# Computed density and mean nearest-neighbour distance of selected crystals with the cubic perovskite structure

Calculations with PET-OMat-S+D3(BJ) in UPET 0.3.1 provided the density and mean nearest-neighbour distance of the 14 crystals with the cubic perovskite structure in the table. The mean atomic mass is not a calculated result but follows directly from the chemical formula.

| crystal | mean atomic mass (u) | density (g/cm³) | mean nearest-neighbour distance (Å) |
|---|---|---|---|
| CsHgBr3 | 115 | 5.4 | 3.034 |
| CsCdBr3 | 97 | 4.7 | 3.002 |
| CsPbCl3 | 89 | 4.1 | 3.068 |
| CsGeBr3 | 89 | 4.3 | 2.999 |
| SrSnO3 | 51 | 6.2 | 2.213 |
| SrZrO3 | 45 | 5.3 | 2.247 |
| CsMgF3 | 43 | 4.7 | 2.284 |
| SrTiO3 | 37 | 5.1 | 2.120 |
| KNbO3 | 36 | 4.6 | 2.184 |
| RbMgF3 | 33 | 4.0 | 2.215 |
| KNiF3 | 31 | 3.9 | 2.187 |
| CaTiO3 | 27 | 3.9 | 2.091 |
| KMgF3 | 24 | 3.1 | 2.174 |
| CaLiH3 | 10 | 1.9 | 1.920 |

A larger mean nearest-neighbour distance is mostly accompanied by a higher mean atomic mass in this table. Although the mean nearest-neighbour distance of KNiF3 (2.187 Å) is larger than that of SrTiO3 (2.120 Å), the mean atomic mass of KNiF3 (31 u) is lower than that of SrTiO3 (37 u). For KMgF3 2.174 Å, RbMgF3 2.215 Å, CsMgF3 2.284 Å, the mean nearest-neighbour distance grows with each step down the group of the exchanged element.